### Point defects in crystals that contain carbon: maximum shift of a host atom and gap between filled and empty levels

The table lists the maximum shift of a host atom and gap between filled and empty levels of 11 point defects in crystals that contain carbon, all calculated with GFN1-xTB in tblite.

```
crystal    crystal structure                                             defect  max. shift of a host atom (Å)  gap between filled and empty levels (eV)
GeC3                   P-4m2                       Ge vacancy, cell of 31 atoms                          0.533                                     1.881
Si4PbC5                  R3m  Pb-on-Si antisite (site 4 of 4), cell of 30 atoms                          0.265                                     1.583
Si5SnC6                 P3m1                  Sn interstitial, cell of 37 atoms                          1.477                                     0.516
Si7SnC8                   Pm                  Si interstitial, cell of 33 atoms                          0.809                                     0.474
TiSi4C5                  R3m         Si vacancy (site 1 of 4), cell of 39 atoms                          0.415                                     0.350
SiC                     Imm2          C vacancy (site 2 of 3), cell of 29 atoms                          0.330                                     0.070
C                       R-3m                  Li interstitial, cell of 37 atoms                          0.094                                     0.000
Si4SnC5                   Cm                  Cu interstitial, cell of 31 atoms                          0.173                                     0.000
GeC                     P3m1          C vacancy (site 3 of 5), cell of 29 atoms                          0.103                                     0.000
GeSiC2                   R3m                  Cu interstitial, cell of 29 atoms                          0.112                                     0.000
Si3Ge3SnC                 Cm   C-on-Ge antisite (site 2 of 3), cell of 32 atoms                          0.422                                     0.000
```

The largest maximum shift of a host atom belongs to the Sn interstitial in Si5SnC6 (1.477 Å) and the smallest to the Li interstitial in C (0.094 Å). The maximum shift of a host atom and the gap between filled and empty levels broadly go together: crystals whose maximum shift of a host atom is larger mostly have a larger gap between filled and empty levels. The C-on-Ge antisite in Si3Ge3SnC and the Pb-on-Si antisite in Si4PbC5 do not fit the pattern. With 0.422 Å, the C-on-Ge antisite in Si3Ge3SnC has a larger maximum shift of a host atom than the Pb-on-Si antisite in Si4PbC5 with 0.265 Å, yet the gap between filled and empty levels of the C-on-Ge antisite in Si3Ge3SnC (0.000 eV) is smaller than that of the Pb-on-Si antisite in Si4PbC5 (1.583 eV). A mean maximum shift of a host atom of 0.720 Å is found for the 4 crystals that contain tin, and of 0.265 Å for the rest.